### Density and formation energy, calculated for crystals that contain tin

Calculated with r2SCAN in the unnamed code, the density and formation energy of 14 crystals that contain tin are listed here.

| crystal | density (g/cm³) | formation energy (eV/atom) |
|---|---|---|
| Si4Ge4SnPbC2 (Cm) | 5.32 | 0.4191 |
| Li2SnF6 (P-31m) | 4.28 | -2.9917 |
| HfSnPb2O6 (C2/m) | 9.79 | -2.1799 |
| Zr2HfSnSe2O6 (Fmm2) | 6.45 | -2.6346 |
| Cu2Ag10Sn3Sb (Pm) | 9.60 | 0.0602 |
| AgAuSn (I4/mmm) | 11.56 | -0.0689 |
| SrCaSn2O6 (I-42m) | 5.95 | -2.4550 |
| Cu2HgSnS4 (I-4) | 5.59 | -0.4019 |
| Cd2SnPbS4 (Cmmm) | 6.17 | -0.5932 |
| Mg3CdSiSnO8 (R3m) | 4.94 | -2.4200 |
| Sn2Bi2O7 (Fd-3m) | 8.50 | -1.6113 |
| SiSn6O8 (F-43m) | 5.19 | -1.6725 |
| SiSn (Cm) | 4.53 | 0.1356 |
| Si4Ge3Sn4C5 (Pm) | 5.29 | 0.4659 |

Knowing the formation energy of a crystal here says little about its density. Averaged over the 6 crystals that contain oxygen, the formation energy is -2.1622 eV/atom, against -0.3719 eV/atom for the rest. Of all entries, Si4Ge3Sn4C5 has the highest formation energy (0.4659 eV/atom) and Li2SnF6 the lowest (-2.9917 eV/atom).